## Minimum direct gap and mean nearest-neighbour distance of crystals of three elements, calculated values

Using VASP 6.6.1 with PBE+D3(BJ), the minimum direct gap and mean nearest-neighbour distance were calculated for 9 crystals of three elements, and the results are collected below.

| crystal | structure | minimum direct gap (eV) | mean nearest-neighbour distance (Å) |
|---|---|---|---|
| BiTeI | P6_3mc | 1.2 | 3.1190 |
| MgSn2O3 | Cmc2_1 | 1.7 | 2.0736 |
| Mo4Se5S3 | Pm | 1.1 | 2.4519 |
| ZrTiS6 | Pm | 0.6 | 2.2942 |
| GaCuSe2 | I-42d | 0.2 | 2.4083 |
| ZnCdCl4 | P2/m | 3.7 | 2.5080 |
| MgAgF3 | cubic perovskite | 2.7 | 2.1329 |
| Al4Se3S | P3m1 | 2.2 | 2.4176 |
| Ga5InS6 | Cm | 1.4 | 2.3549 |

In terms of minimum direct gap, ZnCdCl4 (3.7 eV) and GaCuSe2 (0.2 eV) mark the two ends of the range. Within this set, the minimum direct gap shows no consistent dependence on the mean nearest-neighbour distance. GaCuSe2 and Al4Se3S have nearly the same mean nearest-neighbour distance (2.4083 Å and 2.4176 Å) but clearly different values of minimum direct gap (0.2 eV and 2.2 eV).